Calculated ionisation energy, minimum direct gap and mean nearest-neighbour distance for films with (11-20) faces that contain phosphorus

The ionisation energy, minimum direct gap and mean nearest-neighbour distance given here for 13 films with (11-20) faces that contain phosphorus are results of PBE calculations carried out with VASP.

| crystal | crystal structure | film | ionisation energy (eV) | minimum direct gap (eV) | mean nearest-neighbour distance (Å) |
|---|---|---|---|---|---|
| Al4InAs2P3(11-20) | R3m | 4.0 Å | 5.757 | 2.191 | 2.3573 |
| GaAlP2(11-20) | P3m1 | 11.7 Å | 5.568 | 1.802 | 2.3516 |
| GaInSbP(11-20) | R3m | 4.3 Å | 5.204 | 1.572 | 2.4770 |
| Al3GaAs3P(11-20) | R3m | 6.0 Å | 5.352 | 0.420 | 2.4252 |
| Al4SbAs2P(11-20) | P3m1 | 8.2 Å | 5.180 | 1.358 | 2.4404 |
| AlIn4As4P(11-20) | R3m | 6.4 Å | 5.077 | 0.778 | 2.5757 |
| Al3Ga2As2P3(11-20) | R3m | 4.0 Å | 5.674 | 2.062 | 2.3420 |
| Ga2AsP(11-20) | – | 8 Å, As at the surface | 5.298 | 1.866 | 2.3819 |
| Al2PN(11-20) | R3m | 5.2 Å | 5.208 | 0.854 | 1.9775 |
| Al2In3As2P3(11-20) | R3m | 8.3 Å | 5.284 | 1.383 | 2.4767 |
| BaMg2P2(11-20) | P-3m1 | 11.0 Å | 3.938 | 1.336 | 2.7032 |
| Ga5As4P(11-20) | R3m | 4.0 Å | 5.292 | 1.793 | 2.3967 |
| Al3GaPN3(11-20) | P3m1 | 5.0 Å | 5.144 | 1.343 | 1.9150 |

Al4InAs2P3(11-20) has the largest minimum direct gap of the table, 2.191 eV, and Al3GaAs3P(11-20) the smallest, 0.420 eV. A tendency is seen for the ionisation energy to be higher in crystals whose minimum direct gap is larger.

An exception is GaInSbP(11-20): its minimum direct gap is larger than that of Al3GaAs3P(11-20) (1.572 eV against 0.420 eV), yet its ionisation energy is lower (5.204 eV against 5.352 eV). Al4SbAs2P(11-20) and BaMg2P2(11-20) have nearly the same minimum direct gap (1.358 eV and 1.336 eV), but their ionisation energy differs clearly (5.180 eV and 3.938 eV).